Calculated values of the Poisson's ratio, band gap and Debye temperature are reported for 6 crystals that contain sulfur. The unnamed code was used throughout, with r2SCAN as the method.

| crystal | structure | Poisson's ratio | band gap (eV) | elastic Debye temperature (K) |
|---|---|---|---|---|
| PbS | rock salt | 0.267 | 0.69 | 228.3 |
| KCrS2 | R-3m | 0.236 | 1.85 | 426.0 |
| SnS | rock salt | 0.271 | 0.00 | 287.4 |
| Sn4Se3S5 | R3m | 0.234 | 0.97 | 267.9 |
| SrCaS2 | P4/mmm | 0.222 | 2.85 | 392.3 |
| HfSF2 | P4/mmm | 0.297 | 1.92 | 378.1 |

A larger band gap is generally accompanied by a higher Debye temperature, although the trend is not strict. Contrary to this tendency, PbS has a larger band gap than SnS (0.69 eV against 0.00 eV), while its Debye temperature is lower (228.3 K against 287.4 K). The largest band gap in the table is found for SrCaS2 (2.85 eV), and the smallest for SnS (0.00 eV).